I calculated defect formation energy, maximum gap near the Fermi level and maximum shift of a host atom for 12 sodium vacancies with PBEsol, using VASP 6.6.1. The results are collected in the table below.

| crystal | crystal structure | defect | defect formation energy (eV) | max. gap near the Fermi level (eV) | max. shift of a host atom (Å) |
|---|---|---|---|---|---|
| Na2Ti3Cl8 | R3m | Na vacancy (site 1 of 2), cell of 25 atoms | 1.179 | 0.3 | 0.05 |
| NaMnO2 | P-1 | Na vacancy, cell of 31 atoms | 2.021 | 0.9 | 0.26 |
| NaBiSeS | R3m | Na vacancy, cell of 27 atoms | 2.941 | 1.3 | 0.09 |
| Na3CuO2 | Ibam | Na vacancy (11-fold site), cell of 23 atoms | 1.433 | 1.3 | 0.40 |
| Na2Cd3S4 | P-43m | Na vacancy (site 2 of 2), cell of 35 atoms | 3.589 | 1.3 | 0.12 |
| Na2S | Pnma | Na vacancy (4-fold site), cell of 23 atoms | 1.139 | 2.2 | 0.32 |
| NaTi2BiO6 | R3 | Na vacancy, cell of 39 atoms | 4.411 | 2.3 | 0.13 |
| Na3SbO3 | I-43m | Na vacancy, cell of 27 atoms | 3.229 | 2.6 | 0.28 |
| Na4SiO4 | P-1 | Na vacancy (site 1 of 4), cell of 35 atoms | 3.650 | 3.4 | 0.19 |
| NaI | rock salt | Na vacancy, cell of 31 atoms | 3.639 | 3.6 | 0.05 |
| NaLiTa2O6 | R3 | Na vacancy, cell of 39 atoms | 5.101 | 4.5 | 0.36 |
| Na3BrCl2 | I4/mmm | Na vacancy (next to 4 Br and 2 Cl), cell of 29 atoms | 4.520 | 4.6 | 0.12 |

The highest defect formation energy in the table belongs to the Na vacancy in NaLiTa2O6 (5.101 eV), the lowest to the Na vacancy in Na2S (1.139 eV). In most cases I see a higher defect formation energy go along with a larger maximum gap near the Fermi level. This does not hold for the Na vacancy in Na2S and the Na vacancy in NaMnO2. Although the Na vacancy in Na2S has the larger maximum gap near the Fermi level (2.2 eV against 0.9 eV), its defect formation energy of 1.139 eV is lower than that of the Na vacancy in NaMnO2, 2.021 eV. The pure elements serve as the source and sink of exchanged atoms, and the defects are neutral.